**Calculated maximum atomic spin moment and degree of spin polarisation near the Fermi level of crystals of two elements**

This table collects the maximum atomic spin moment and degree of spin polarisation near the Fermi level of 10 crystals of two elements. The values come from MS2 calculations carried out in GPAW. All structures had been relaxed with PBEsol before these calculations. The column of mean atomic mass derives from composition alone.

```
crystal   structure  mean atomic mass (u)  max. spin moment of an atom (μB)  degree of spin polarisation (%)
MnBi      NiAs type                131.96                             3.526                              6.3
CrTe      NiAs type                 89.80                             3.244                             38.4
CrN       rock salt                 33.00                             2.513                             74.9
Fe3Ge    Cu3Au type                 60.04                             2.159                             38.1
CoPd           Pmma                 82.68                             2.017                             57.0
FeSn         P6/mmm                 87.28                             2.008                              4.5
CoPt         P4/mmm                127.01                             1.956                             44.1
Co2Ir     CdI2 type                103.36                             1.875                             30.1
MnSi          P2_13                 41.51                             1.064                             98.5
AlFe      CsCl type                 41.41                             0.572                             71.6
```

Where the degree of spin polarisation near the Fermi level is higher, the mean atomic mass is mostly lower. An exception is CoPt. With a higher degree of spin polarisation near the Fermi level than FeSn (44.1 % and 4.5 %), it has the higher mean atomic mass (127.01 u and 87.28 u). MnSi shows the highest degree of spin polarisation near the Fermi level of the set, 98.5 %, and FeSn the lowest, 4.5 %.